**Mean nearest-neighbour distance, effective hole mass and band gap of crystals that contain zinc**

Below are 16 crystals that contain zinc with their mean nearest-neighbour distance, effective hole mass and band gap. The values come from calculations with PBE, run in GPAW.

| crystal | structure | mean nearest-neighbour distance (Å) | hole mass (mₑ) | band gap (eV) |
|---|---|---|---|---|
| Zn3P2 | P4_2/nmc | 2.368 | 0.2 | 0.30 |
| ZnCd3Te2SeS | Cm | 2.567 | 0.2 | 0.50 |
| Zn5SnSe3S3 | P3m1 | 2.441 | 0.5 | 0.55 |
| Mg2ZnTe2S | P3m1 | 2.601 | 0.4 | 0.58 |
| Zn3Te2S | Cm | 2.484 | 0.2 | 0.63 |
| Zn6Hg2SeS7 | P3m1 | 2.388 | 0.5 | 0.79 |
| Zn2AlCuSe4 | I-42m | 2.446 | 0.3 | 0.82 |
| Zn3CdTe4 | Amm2 | 2.693 | 0.2 | 0.83 |
| Zn4CdTe4S | Imm2 | 2.567 | 0.2 | 0.92 |
| ZnIn2Se4 | I-4 | 2.538 | 0.3 | 0.99 |
| ZnTe | P3m1 | 2.668 | 0.2 | 1.13 |
| ZnS | P3m1 | 2.356 | 0.4 | 2.01 |
| ZnS | P6_3mc | 2.356 | 0.4 | 2.04 |
| MgZnSiSnO6 | R3 | 1.897 | 3.6 | 2.73 |
| ZnAl4CdO8 | F-43m | 1.961 | 0.9 | 3.10 |
| LiZnF3 | Pnma | 1.983 | 2.2 | 4.00 |

The effective hole mass and the mean nearest-neighbour distance tend to move in opposite directions. A larger effective hole mass mostly goes with a smaller mean nearest-neighbour distance. One exception is Mg2ZnTe2S. It has a larger effective hole mass than Zn3P2 (0.4 mₑ against 0.2 mₑ), but a larger mean nearest-neighbour distance (2.601 Å against 2.368 Å). The mean nearest-neighbour distance ranges from 1.897 Å for MgZnSiSnO6 to 2.693 Å for Zn3CdTe4.